Calculations with GPAW 26.7.0 at the PBE level yielded the electron affinity, band gap and ionisation energy reported below for 13 films that contain chlorine. The crystal structures used in these calculations had previously been relaxed at the PBEsol level.

```
crystal,crystal structure,film,electron affinity (eV),band gap (eV),ionisation energy (eV)
Li2AgCl3(010),Immm,5.2 Å,2.642,3.1,5.782
CsCl(110),rock salt,12.2 Å,1.236,4.2,5.457
Cs2TiBr2Cl4(110),Imm2,18.0 Å,4.331,1.7,6.072
Al2Ga2P3Cl3(100),–,"10 Å, P at the surface",4.168,1.3,5.507
Zn2NCl(010),Pna2_1,10.9 Å,4.094,2.2,6.268
Li2BrCl(11-20),P3m1,12.0 Å,1.862,5.3,7.182
Na5Br2Cl3(001),C2/m,12.8 Å,2.118,4.5,6.622
KCl(001),rock salt,6.2 Å,1.281,4.9,6.172
RbKCl2(11-20),R-3m,6.8 Å,1.518,3.9,5.415
NaLiCl2(11-20),R-3m,11.3 Å,1.682,4.8,6.445
Mg2AsCl(11-20),R3m,10.9 Å,3.713,0.8,4.508
Cd2AsCl(11-20),P3m1,8.8 Å,4.413,0.7,5.139
Ag2BrCl(11-20),R-3m,7.9 Å,4.557,1.0,5.603
```

The band gap is largest for Li2BrCl(11-20) (5.3 eV) and smallest for Cd2AsCl(11-20) (0.7 eV). Across the table, the band gap generally runs opposite to the electron affinity: where the electron affinity is larger, the band gap is usually smaller. This trend does not hold for every pair, however. Of Li2BrCl(11-20) and CsCl(110), Li2BrCl(11-20) has the larger electron affinity (1.862 eV against 1.236 eV), yet its band gap (5.3 eV) is larger than that of CsCl(110) (4.2 eV).